Table of density and mean nearest-neighbour distance for crystals of three elements

For 15 crystals of three elements I calculated the density and mean nearest-neighbour distance with MEAM in LAMMPS. The results are in the table that follows. Mean atomic masses are taken from the formulas, not from the calculations.

| crystal | density (g/cm³) | mean atomic mass (u) | mean nearest-neighbour distance (Å) |
|---|---|---|---|
| TiAl2N3 (Pmmn) | 4.4 | 23.98 | 2.069 |
| Al6CoNi2 (P-31m) | 4.4 | 37.58 | 2.494 |
| TiAl3Ni2 (P-3m1) | 4.8 | 41.03 | 2.567 |
| Al4CoNi3 (P4/mmm) | 6.0 | 42.87 | 2.477 |
| Al4CoNi3 (Pmmm) | 6.0 | 42.87 | 2.456 |
| TiAlNi (Amm2) | 5.3 | 44.51 | 2.535 |
| Ti3Al2Ni3 (Pm) | 5.6 | 46.71 | 2.520 |
| MnFe2Co (P2/m) | 8.1 | 56.39 | 2.438 |
| MnFeCo (I4mm) | 8.1 | 56.57 | 2.441 |
| MnFe2Co2 (Fmmm) | 8.2 | 56.90 | 2.442 |
| Mn2Fe3Ni7 (Fmmm) | 8.3 | 57.36 | 2.494 |
| Fe2CoNi2 (P4/n) | 8.4 | 57.60 | 2.421 |
| Mn3Co3Ni4 (P4mm) | 8.4 | 57.64 | 2.506 |
| FeCoNi (Imm2) | 8.4 | 57.82 | 2.505 |
| MnFeCo6 (Pmm2) | 8.6 | 58.05 | 2.488 |

Of all entries, TiAl3Ni2 shows the largest mean nearest-neighbour distance (2.567 Å), while TiAl2N3 shows the smallest mean nearest-neighbour distance (2.069 Å). Comparing density with mean nearest-neighbour distance across these crystals gives no recognisable trend.